For 6 crystals of space group P4mm that contain ruthenium, we report the Fermi velocity and density of states near the Fermi level as obtained from calculations with PBEsol, run in FLEUR. Structural relaxation was done in a separate, earlier step with PBE, and the values here were computed on the resulting structures. The mean atomic mass is included for reference and comes from the formula, not from the calculations.

| crystal | mean Fermi velocity (×10⁵ m/s) | DOS within 0.2 eV of the Fermi level (states/eV per atom) | mean atomic mass (u) |
|---|---|---|---|
| TiTaAlRu | 2.4 | 1.1 | 89.2 |
| TiTaCoRu | 2.9 | 0.8 | 97.2 |
| TiTaCuRu | 2.7 | 0.6 | 98.4 |
| AlCoRuSn | 3.9 | 0.4 | 76.4 |
| MnCoPtRu | 2.6 | 1.1 | 102.5 |
| TaAlNiRu | 3.0 | 0.9 | 91.9 |

Of all entries, AlCoRuSn has the highest Fermi velocity, at 3.9 ×10⁵ m/s, while TiTaAlRu has the lowest Fermi velocity, at 2.4 ×10⁵ m/s. As a rule, though not without exceptions, the crystals whose Fermi velocity is higher are those whose density of states near the Fermi level is lower. One departure from this trend is TaAlNiRu: its Fermi velocity of 3.0 ×10⁵ m/s is higher than that of TiTaCuRu (2.7 ×10⁵ m/s), yet its density of states near the Fermi level, 0.9 states/eV per atom, is higher than the 0.6 states/eV per atom of TiTaCuRu. Averaged over the 3 crystals that contain titanium, the Fermi velocity is 2.7 ×10⁵ m/s. For the remaining crystals the mean is 3.2 ×10⁵ m/s.